**Tabulated minimum direct gaps of crystals that contain lead**

Listed below are 14 crystals that contain lead together with their minimum direct gaps. These values were obtained from PBE calculations in GPAW with local orbitals. It should be kept in mind that the mean atomic mass follows from the composition and was not calculated.

| crystal | structure | minimum direct gap (eV) | mean atomic mass (u) |
|---|---|---|---|
| ZrTiPb2O6 | Amm2 | 2.7 | 64.9 |
| SnPbO3 | cubic perovskite | 1.8 | 74.8 |
| WPbO4 | P2_1/c | 2.5 | 75.8 |
| Pb3Te2Se | P-3m1 | 0.8 | 159.3 |
| HfTiPb2O6 | P4mm | 2.1 | 73.7 |
| Pb2TeSe | P3m1 | 1.2 | 155.2 |
| Sn2PbTe2Se | P2_1/m | 0.2 | 129.8 |
| Pb2TeS | P4/mmm | 0.2 | 143.5 |
| Cd3Pb2TeSe4 | Cm | 1.2 | 119.5 |
| Si5PbN8 | Pm | 1.8 | 32.8 |
| ZrTiPb2O6 | R3m | 2.7 | 64.9 |
| Hg2Pb2Te3Se | Cm | 0.6 | 159.7 |
| Pb2SeS | R-3m | 0.5 | 131.4 |
| Ba2PbO4 | I4/mmm | 1.4 | 78.0 |

The minimum direct gap tends to decrease as the mean atomic mass increases. Crystals whose mean atomic mass is higher mostly show a smaller minimum direct gap. One exception is Pb3Te2Se, compared with Sn2PbTe2Se. Although the mean atomic mass of Pb3Te2Se is higher (159.3 u against 129.8 u), its minimum direct gap (0.8 eV) is larger than that of Sn2PbTe2Se (0.2 eV).